Listed in the table are the change in volume per atom and distance to the site's neighbours of 18 point defects in crystals that contain copper, computed with PET-OMat-S using the UPET code.

```
crystal     crystal structure                      defect  change in volume (%)  mean distance to neighbours (Å)
Al4CuRu                P4/mmm                    3.12% Zn                 -0.06                           2.7763
CuAgS                    Cmcm                    12.5% Zn                  1.50                           2.3265
Al4CuPt                  I422  Zn-doped, cell of 24 atoms                 -0.17                           2.9953
CdCu2SiSe4                I-4  Ag-doped, cell of 32 atoms                 -0.71                           2.6133
Al2CuO4                spinel  Co-doped, cell of 28 atoms                  0.15                           1.9692
Hf2Cu                  I4/mmm  Mn-doped, cell of 27 atoms                 -2.03                           2.9270
Ni2Cu3                   R-3m                    12.5% Pt                  2.69                           2.5624
SrCu2O2              I4_1/amd   N-doped, cell of 30 atoms                 -0.22                           1.8244
CuAu2Sn3                P-31m                    12.5% Ga                  0.13                           2.8384
Cu                        fcc  Cr-doped, cell of 27 atoms                  0.98                           2.5749
Cu4BrCl3                 P3m1                    6.25% Mg                  2.07                           2.4941
CuRhO2                   R-3m  Pb-doped, cell of 28 atoms                  3.37                           2.2534
AlCoCu2                  P4mm  Au-doped, cell of 32 atoms                  1.86                           2.7253
NaCuO                  I4/mmm  Co-doped, cell of 36 atoms                  0.24                           1.8250
Cu2ZnSnS4               I-42m  Au-doped, cell of 40 atoms                  1.36                           2.5896
LiCuBr2                Pmn2_1                      25% Cd                  6.71                           2.8900
Cu2AgPS4               Pmn2_1  Sb-doped, cell of 32 atoms                  2.59                           2.5673
Cu2ZnSnSe4                I-4  Ni-doped, cell of 32 atoms                 -0.36                           2.3554
```

The change in volume per atom ranges from -2.03 % for Mn-doped Hf2Cu up to 6.71 % for LiCuBr2 with 25% Cd. We looked for a connection between change in volume per atom and distance to the site's neighbours in these data but found none that is clear.